## A computational survey of energy of the first bright exciton and refractive index at 589 nm with excitons in crystals that contain carbon

For 10 crystals that contain carbon, the energy of the first bright exciton and refractive index at 589 nm with excitons given below were computed with VASP 6.6.1 at the HSE06+BSE level. Prior to these calculations, all structures had been relaxed using HSE06+D3. Unlike the other columns, the mean atomic mass is determined by the formula alone and not by the calculations.

```
crystal,structure,first bright exciton (eV),mean atomic mass (u),"refractive index at 589 nm, with excitons"
CF4,C2/c,9.6,17.6,1.3
H3CF,P2_1/c,7.3,6.8,1.5
GeH9C3Cl,P2_1/m,4.9,10.9,1.7
SnH9C3Cl,P2_1/m,4.5,14.2,1.8
PbH9C3Cl,P2_1/m,4.1,20.6,1.9
H4CSN2,Pmc2_1,3.7,9.5,2.0
H4CSN2,Pnma,3.7,9.5,2.0
AgC2N3,Cmcm,3.9,29.0,2.0
AgCN,P6mm,3.5,44.6,2.1
CuCN,P6mm,2.8,29.9,2.5
```

A higher energy of the first bright exciton is, for the most part, accompanied by a lower refractive index at 589 nm with excitons.